Calculated values of mean nearest-neighbour distance and surface energy are given below for 20 films with (100) faces. All were obtained with SevenNet-l3i5 in SevenNet.

```
crystal          crystal structure    film  mean nearest-neighbour distance (Å)  surface energy (J/m²)
Sc2GeTe3Se(100)               Imm2  11.6 Å                                2.714                  0.131
TiNbCu2(100)                  P2/m   9.6 Å                                2.607                  1.891
Ni2Ir3(100)                   C2/m   7.5 Å                                2.568                  2.536
CrWSi4(100)                   C2/m  15.3 Å                                2.534                  1.477
ThOsSi3(100)                  I4mm  12.6 Å                                2.516                  1.227
MnAlGe(100)                 P4/nmm   5.8 Å                                2.498                  1.268
Al3In2As5(100)               I-4m2   4.1 Å                                2.493                  0.477
YMnSi(100)                  P4/nmm   9.7 Å                                2.486                  1.639
SrNi2As2(100)               I4/mmm   8.3 Å                                2.458                  0.711
Ru2SiGe(100)                  P2_1  14.4 Å                                2.442                  1.516
NiGe(100)                     Pnma  10.6 Å                                2.372                  1.335
NiSi(100)                     Pnma  10.3 Å                                2.295                  1.911
Pb3O4(100)                    Pbam  10.2 Å                                2.252                  0.233
Sc5InN6(100)                  C2/m   4.8 Å                                2.154                  2.630
BaSrTiO4(100)                 I4mm   7.9 Å                                2.116                  0.827
ZrHfO4(100)                   P2_1  10.1 Å                                2.071                  1.603
AlGaInN3(100)                 P2_1   9.8 Å                                1.938                  1.417
GeSnO4(100)                   Cmmm   6.5 Å                                1.910                  0.760
TeO3(100)                     Pnma  10.6 Å                                1.909                  0.950
HfTiO4(100)                  I-4m2   3.9 Å                                1.905                  0.612
```

The mean nearest-neighbour distance is largest for Sc2GeTe3Se(100), with 2.714 Å, and smallest for HfTiO4(100), with 1.905 Å. For the crystals listed, the mean nearest-neighbour distance shows no clear dependence on the surface energy.